Longitudinal speed of sound and Poisson's ratio of crystals of space group P3m1 that contain carbon

Here we look at 19 crystals of space group P3m1 that contain carbon. For each of them the table gives the longitudinal speed of sound and Poisson's ratio, calculated with PET-OMAD-S in UPET 0.3.1.

```
crystal	longitudinal speed of sound (km/s)	Poisson's ratio
Zr3Hf3Al6C10	7.525	0.199
TiTaNb2C2	5.590	0.326
HfNbCN	6.461	0.266
Zr2NbCN2	7.658	0.254
Zr2Si4Ge3C3	5.720	0.381
WMoSi2C4	7.012	0.331
Ta2Nb2CN	5.352	0.337
HfMoCO	5.654	0.335
HfTi2CN2	7.466	0.226
TiNbAlC	7.325	0.208
TiNb2CN2	7.972	0.286
Ti2NbCN2	8.656	0.246
Hf2NbCN2	6.302	0.239
HfMoAsC	5.546	0.275
ZrWC	5.268	0.339
VSi3C4	10.213	0.256
TaNbC	5.351	0.310
TaW5CN5	4.471	0.448
Zr2TaC2N	6.884	0.243
```

If we compare the Poisson's ratio with the longitudinal speed of sound, we see a general tendency for a higher Poisson's ratio to come with a lower longitudinal speed of sound. An exception is TiNb2CN2. Its Poisson's ratio (0.286) is higher than that of Hf2NbCN2 (0.239), while its longitudinal speed of sound (7.972 km/s) is higher than that of Hf2NbCN2 (6.302 km/s). Of all the crystals listed, TaW5CN5 has the highest Poisson's ratio, at 0.448. The lowest Poisson's ratio belongs to Zr3Hf3Al6C10, at 0.199.